### Films that contain oxygen: electron affinity, ionisation energy and band gap

None of the numbers in this table were measured. They are the electron affinity, ionisation energy and band gap of 19 films that contain oxygen, computed with optB88-vdW in CP2K. Before these calculations, each structure was relaxed with another method, PBEsol.

```json
[
  {"crystal": "HfTiO4(010)", "crystal structure": "P2_1/m", "film": "7.7 Å", "electron affinity (eV)": 3.857, "ionisation energy (eV)": 7.7, "band gap (eV)": 3.839},
  {"crystal": "TaAlTeO3(001)", "crystal structure": "–", "film": "10 Å, Te at the surface", "electron affinity (eV)": 4.387, "ionisation energy (eV)": 4.6, "band gap (eV)": 0.202},
  {"crystal": "HfTeO(11-20)", "crystal structure": "P3m1", "film": "5.3 Å", "electron affinity (eV)": 4.268, "ionisation energy (eV)": 5.4, "band gap (eV)": 1.112},
  {"crystal": "Li2SnO3(100)", "crystal structure": "Cmc2_1", "film": "15.1 Å", "electron affinity (eV)": 3.970, "ionisation energy (eV)": 6.5, "band gap (eV)": 2.482},
  {"crystal": "ScInO3(001)", "crystal structure": "C2/m", "film": "6.6 Å", "electron affinity (eV)": 4.211, "ionisation energy (eV)": 6.9, "band gap (eV)": 2.664},
  {"crystal": "AlInO3(10-10)", "crystal structure": "P6_3/mmc", "film": "8.5 Å", "electron affinity (eV)": 4.657, "ionisation energy (eV)": 6.1, "band gap (eV)": 1.402},
  {"crystal": "ZrTiO4(100)", "crystal structure": "Pmn2_1", "film": "7.8 Å", "electron affinity (eV)": 3.700, "ionisation energy (eV)": 7.6, "band gap (eV)": 3.877},
  {"crystal": "K4C4S3N4O(010)", "crystal structure": "–", "film": "13 Å, O at the surface", "electron affinity (eV)": 1.676, "ionisation energy (eV)": 5.9, "band gap (eV)": 4.185},
  {"crystal": "Li2CO3(001)", "crystal structure": "C2/c", "film": "5.6 Å", "electron affinity (eV)": 1.324, "ionisation energy (eV)": 6.4, "band gap (eV)": 5.118},
  {"crystal": "Bi2O3(001)", "crystal structure": "P-42_1c", "film": "11.1 Å", "electron affinity (eV)": 5.044, "ionisation energy (eV)": 6.9, "band gap (eV)": 1.823},
  {"crystal": "TiGeO4(001)", "crystal structure": "P2_1/c", "film": "9.8 Å", "electron affinity (eV)": 5.005, "ionisation energy (eV)": 7.0, "band gap (eV)": 2.000},
  {"crystal": "LaYO3(11-20)", "crystal structure": "P3m1", "film": "5.7 Å", "electron affinity (eV)": 1.662, "ionisation energy (eV)": 4.1, "band gap (eV)": 2.399},
  {"crystal": "Al2O3(010)", "crystal structure": "Pbcn", "film": "9.6 Å", "electron affinity (eV)": 4.196, "ionisation energy (eV)": 6.7, "band gap (eV)": 2.545},
  {"crystal": "Rh2O3(0001)", "crystal structure": "R-3c", "film": "6.9 Å", "electron affinity (eV)": 4.821, "ionisation energy (eV)": 5.2, "band gap (eV)": 0.344},
  {"crystal": "TaAlO4(001)", "crystal structure": "–", "film": "10 Å, O at the surface", "electron affinity (eV)": 3.987, "ionisation energy (eV)": 7.1, "band gap (eV)": 3.080},
  {"crystal": "Hf3Se2O4(100)", "crystal structure": "–", "film": "8 Å, Se at the surface", "electron affinity (eV)": 4.927, "ionisation energy (eV)": 5.8, "band gap (eV)": 0.865},
  {"crystal": "LiNbO3(11-20)", "crystal structure": "R3c", "film": "5.1 Å", "electron affinity (eV)": 2.980, "ionisation energy (eV)": 6.6, "band gap (eV)": 3.612},
  {"crystal": "MgZn3O4(010)", "crystal structure": "Cm", "film": "8.1 Å", "electron affinity (eV)": 4.417, "ionisation energy (eV)": 6.2, "band gap (eV)": 1.739},
  {"crystal": "NbGaO4(001)", "crystal structure": "C2/m", "film": "12.6 Å", "electron affinity (eV)": 3.908, "ionisation energy (eV)": 7.3, "band gap (eV)": 3.347}
]
```

The electron affinity and the band gap are broadly linked in an inverse way, in that crystals with a larger electron affinity mostly show a smaller band gap. One exception is Bi2O3(001). Its electron affinity of 5.044 eV is larger than the 4.387 eV of TaAlTeO3(001), but its band gap, at 1.823 eV, is larger than that of TaAlTeO3(001), at 0.202 eV. NbGaO4(001) and LaYO3(11-20) also go against the trend. Although NbGaO4(001) has the larger electron affinity of the two (3.908 eV versus 1.662 eV), the band gap of NbGaO4(001) is larger: 3.347 eV, compared with 2.399 eV for LaYO3(11-20). The band gap ranges from 0.202 eV for TaAlTeO3(001) up to 5.118 eV for Li2CO3(001). The 3 crystals that contain lithium have a mean band gap of 3.737 eV, while the rest average 2.214 eV.